Distance to the site's neighbours and change in volume per atom of platinum-doped crystals that contain gold

Each of the 9 platinum-doped crystals that contain gold in the table was calculated with EAM in LAMMPS, and the table gives the resulting distance to the site's neighbours and change in volume per atom.

| crystal | crystal structure | defect | mean distance to neighbours (Å) | change in volume (%) |
|---|---|---|---|---|
| CuAu7 | Fm-3m | Pt-doped, cell of 32 atoms | 2.860 | 0.5 |
| CuAu3 | Cu3Au type | Pt-doped, cell of 32 atoms | 2.825 | 0.5 |
| Au | hcp | Pt-doped, cell of 36 atoms | 2.875 | -0.3 |
| CuAu4 | R-3m | Pt-doped, cell of 35 atoms | 2.844 | -0.4 |
| AuPd | R-3m | Pt-doped, cell of 32 atoms | 2.794 | -0.5 |
| FeAuPd6 | P4/mmm | Pt-doped, cell of 32 atoms | 2.751 | -0.5 |
| Ag3Au | Cu3Au type | Pt-doped, cell of 32 atoms | 2.855 | -0.6 |
| Cu3Ag3Au2 | P4mm | Pt-doped, cell of 32 atoms | 2.729 | -0.7 |
| Cu3Au | Cu3Au type | Pt-doped, cell of 32 atoms | 2.616 | -1.4 |

Of all the entries, Pt-doped Au reaches the largest distance to the site's neighbours and Pt-doped Cu3Au the smallest, with 2.875 Å and 2.616 Å respectively. In most pairs of crystals, the one with the larger change in volume per atom also has the larger distance to the site's neighbours. A departure from this pattern is seen for Pt-doped CuAu3 and Pt-doped Ag3Au. Their changes in volume per atom are 0.5 % and -0.6 %, so Pt-doped CuAu3 has the larger change in volume per atom, but the distances to the site's neighbours are 2.825 Å and 2.855 Å, so the distance to the site's neighbours of Pt-doped CuAu3 is smaller.